**Computed elastic constant C33, minimum optical phonon frequency and elastic constant C12 for crystals that contain copper**

The table lists the elastic constant C33, minimum optical phonon frequency and elastic constant C12 of 12 crystals that contain copper, calculated with PET-OMAD-S in UPET.

| crystal | C33 (GPa) | min. optical phonon at Γ (cm⁻¹) | C12 (GPa) |
|---|---|---|---|
| AlCuRu (I4mm) | 226 | 195.94 | 175 |
| CuScO2 (R-3m) | 379 | 116.28 | 78 |
| CuRuMo2 (P4mm) | 378 | 106.01 | 251 |
| ZnCu6Ge (P-6m2) | 229 | 98.02 | 117 |
| CuPt (WC type) | 328 | 93.67 | 164 |
| Al4CuPt (R-3m) | 185 | 93.06 | 76 |
| CuAgSn (I4mm) | 158 | 92.72 | 92 |
| GaInCu2S4 (I-42m) | 95 | 68.67 | 69 |
| ZrCu2Bi2 (P-3m1) | 40 | 57.57 | 47 |
| Al2CuAg (R3m) | 192 | 40.22 | 82 |
| Lu3CuTe2S3 (P-62m) | 46 | 21.31 | 50 |
| Cs2ScCuBr6 (P4/mmm) | 17 | -26.23 | 18 |

Minimum optical phonon frequency and elastic constant C33 broadly go together in this set, with a higher minimum optical phonon frequency usually matched by a higher elastic constant C33. The tendency does not hold for AlCuRu and CuRuMo2. Although AlCuRu has a higher minimum optical phonon frequency (195.94 cm⁻¹, against 106.01 cm⁻¹ for CuRuMo2), its elastic constant C33 of 226 GPa is lower than the 378 GPa of CuRuMo2. The comparison of CuAgSn with Al2CuAg yields a further exception. Of the two, CuAgSn has the higher minimum optical phonon frequency, 92.72 cm⁻¹ as opposed to 40.22 cm⁻¹. Its elastic constant C33, however, is lower: 158 GPa for CuAgSn against 192 GPa for Al2CuAg. In terms of minimum optical phonon frequency, AlCuRu (195.94 cm⁻¹) and Cs2ScCuBr6 (-26.23 cm⁻¹) mark the two ends of the range.

Negative entries in the phonon frequency table represent imaginary frequencies, and a structure that shows them is not stable in the form given. Calculations of this kind do not establish whether all of these crystals can be made, and some of them exist only on paper.